# Surface energy and mean nearest-neighbour distance of films with (10-10) faces

Listed below are the surface energy and mean nearest-neighbour distance of 13 films with (10-10) faces. All values were obtained from SevenNet-l3i5+D3(BJ) calculations in SevenNet.

<table>
<tr><th>crystal</th><th>crystal structure</th><th>film</th><th>surface energy (J/m²)</th><th>mean nearest-neighbour distance (Å)</th></tr>
<tr><td>AlN(10-10)</td><td>wurtzite</td><td>10.8 Å</td><td>2.60</td><td>1.844</td></tr>
<tr><td>Al5GaN6(10-10)</td><td>P31m</td><td>9.4 Å</td><td>2.69</td><td>1.852</td></tr>
<tr><td>Si5PbC6(10-10)</td><td>P31m</td><td>14.4 Å</td><td>2.93</td><td>1.877</td></tr>
<tr><td>ZnO(10-10)</td><td>wurtzite</td><td>8.5 Å</td><td>1.14</td><td>1.924</td></tr>
<tr><td>InN(10-10)</td><td>wurtzite</td><td>12.3 Å</td><td>1.45</td><td>2.127</td></tr>
<tr><td>GaP(10-10)</td><td>wurtzite</td><td>9.9 Å</td><td>0.88</td><td>2.324</td></tr>
<tr><td>AlP(10-10)</td><td>wurtzite</td><td>13.4 Å</td><td>1.05</td><td>2.334</td></tr>
<tr><td>GaInS3(10-10)</td><td>R32</td><td>7.3 Å</td><td>0.17</td><td>2.360</td></tr>
<tr><td>CdS(10-10)</td><td>wurtzite</td><td>3.6 Å</td><td>0.42</td><td>2.463</td></tr>
<tr><td>ZnTe(10-10)</td><td>P6_3mc</td><td>8.7 Å</td><td>0.64</td><td>2.558</td></tr>
<tr><td>InSb(10-10)</td><td>wurtzite</td><td>3.9 Å</td><td>0.42</td><td>2.851</td></tr>
<tr><td>CsCdBr3(10-10)</td><td>P6_3/mmc</td><td>6.6 Å</td><td>0.14</td><td>2.968</td></tr>
<tr><td>Na2MgPb(10-10)</td><td>P6_3/mmc</td><td>17.8 Å</td><td>0.60</td><td>3.074</td></tr>
</table>

The mean nearest-neighbour distance tends to decrease as the surface energy increases: crystals whose surface energy is higher mostly have a smaller mean nearest-neighbour distance. An exception is Na2MgPb(10-10): its surface energy is higher than that of GaInS3(10-10) (0.60 J/m² against 0.17 J/m²), yet its mean nearest-neighbour distance is larger (3.074 Å against 2.360 Å).